We calculated the transverse speed of sound and basal-plane lattice thermal conductivity at 300 K of 9 crystals of space group P3m1 with PET-OMat-S, using UPET. The results are shown in the table below.

```
crystal,transverse speed of sound (km/s),basal-plane lattice thermal conductivity at 300 K (W/(m K))
In2AsP,2.356,30
AlGaInSb3,2.115,11
ZnCd3Te2Se2,1.718,5
MgCdHgTe3,1.513,2
Mg2ZnCdO4,2.911,26
CdHgS2,1.669,3
BeCd5Te4Se2,1.668,2
AlGaBP3,4.285,26
MgZnSe2,2.196,12
```

In this table, a higher transverse speed of sound mostly comes with a higher basal-plane lattice thermal conductivity at 300 K. We should read this as a tendency, since not every pair of crystals follows it. AlGaBP3 does not follow this pattern. Its transverse speed of sound of 4.285 km/s is higher than the 2.356 km/s of In2AsP, yet its basal-plane lattice thermal conductivity at 300 K, 26 W/(m K), is lower than that of In2AsP (30 W/(m K)). Among these crystals, the transverse speed of sound is highest for AlGaBP3, where it reaches 4.285 km/s. It is lowest for MgCdHgTe3, at 1.513 km/s.